**Table of volume per atom, shear modulus and longitudinal speed of sound for crystals that contain titanium**

MACE-MPA-0 calculations in MACE give the volume per atom, shear modulus and longitudinal speed of sound of the 15 crystals that contain titanium listed here. Unlike the other columns, the mean atomic mass comes from the formula alone.

| crystal | structure | mean atomic mass (u) | volume per atom (Å³) | shear modulus (GPa) | longitudinal speed of sound (km/s) |
|---|---|---|---|---|---|
| Zr3TiPd4Sn4 | P-43m | 102 | 21.28 | 44.59 | 4.640 |
| TiNb2Ru3 | P4/mmm | 89 | 15.52 | 65.03 | 5.596 |
| TiAl3Ir2 | P-3m1 | 86 | 14.99 | 59.99 | 4.874 |
| Ti2WGe6 | C222 | 79 | 15.78 | 98.99 | 5.851 |
| TiMo | Cmmm | 72 | 15.98 | 53.52 | 5.805 |
| Ti2SnPb3O9 | P4mm | 65 | 14.64 | 33.62 | 3.927 |
| TiWC2 | Pmm2 | 64 | 10.46 | 135.39 | 7.158 |
| TiZn3 | Cu3Au type | 61 | 15.17 | 62.51 | 5.485 |
| CaHfTiPbO6 | Pm | 57 | 13.45 | 46.90 | 5.089 |
| Ti3PtSi4 | Amm2 | 56 | 14.25 | 49.10 | 5.364 |
| Ti2MnFe | P4/mmm | 52 | 13.02 | 83.45 | 6.622 |
| ZrHfTiGeO8 | Pmmm | 43 | 11.61 | 97.82 | 7.331 |
| BaCaTi2O6 | P4mm | 37 | 12.89 | 48.54 | 5.544 |
| TiGeO4 | Cmmm | 31 | 10.21 | 111.40 | 8.211 |
| TiSi2SnO8 | Pm | 29 | 9.77 | 132.57 | 8.971 |

TiSi2SnO8 has the highest longitudinal speed of sound, 8.971 km/s, and Ti2SnPb3O9 the lowest, 3.927 km/s. Longitudinal speed of sound and shear modulus tend to rise together, with a higher longitudinal speed of sound mostly paired with a higher shear modulus.

BaCaTi2O6 and TiAl3Ir2 run against this: BaCaTi2O6 has the higher longitudinal speed of sound (5.544 km/s against 4.874 km/s), yet its shear modulus is lower (48.54 GPa against 59.99 GPa). TiMo is a further exception: its longitudinal speed of sound is higher than that of TiZn3 (5.805 km/s against 5.485 km/s), yet its shear modulus is lower (53.52 GPa against 62.51 GPa). Ti2WGe6 and TiMo have nearly the same longitudinal speed of sound, 5.851 km/s and 5.805 km/s, but clearly different shear moduli, 98.99 GPa and 53.52 GPa.